**Computed elastic constant C33 and elastic constant C11, crystals of space group P3m1 that contain nitrogen**

Listed below are 9 crystals of space group P3m1 that contain nitrogen with their elastic constant C33 and elastic constant C11. All values were calculated with SevenNet-l3i5, using SevenNet.

| crystal | C33 (GPa) | C11 (GPa) |
|---|---|---|
| NbMoN2 | 680.12 | 457 |
| Zr4TaV3C4N4 | 566.22 | 349 |
| ZrMoCN | 389.19 | 367 |
| HfMoN | 350.41 | 391 |
| CdSiN2 | 320.03 | 199 |
| CdGeN2 | 287.15 | 162 |
| MgGeN2 | 248.88 | 239 |
| CdSnN2 | 200.59 | 154 |
| Al3AsPN | 142.08 | 113 |

At the top of the range in elastic constant C33 stands NbMoN2, with 680.12 GPa. At the bottom stands Al3AsPN, with 142.08 GPa. The tendency is for the elastic constant C11 to be higher in crystals whose elastic constant C33 is higher.

One exception: Zr4TaV3C4N4 has a higher elastic constant C33 than HfMoN, 566.22 GPa against 350.41 GPa, but a lower elastic constant C11, 349 GPa against 391 GPa. Mean elastic constant C33: 473.24 GPa for the 3 crystals that contain molybdenum, 294.16 GPa for the rest.